## Band gaps for a set of crystals of three elements

Below are the band gaps of 10 crystals of three elements. The values are results of revTPSS calculations carried out with VASP 6.6.1. Before the calculations, the structures were relaxed using PBEsol. The mean atomic mass depends only on the formula and is therefore not a calculated result.

```
crystal,structure,mean atomic mass (u),band gap (eV)
In3Au5O4,C2/m,116.11,0.00
MgCdTe2,I-42d,97.98,1.87
InAgS2,P-4m2,71.70,0.31
Ti3Fe3Sn2,P-6m2,68.57,0.00
Cd5CuO6,P31m,60.13,0.00
AlIn2P3,Imm2,58.26,1.52
TaNbO5,Pmn2_1,50.55,2.17
NiPdB2,Pmn2_1,46.68,0.00
Y3AlO6,Cm,38.97,3.91
FeCoB2,P2_1/m,34.10,0.00
```

A clear trend of the mean atomic mass with the band gap is not found for these crystals.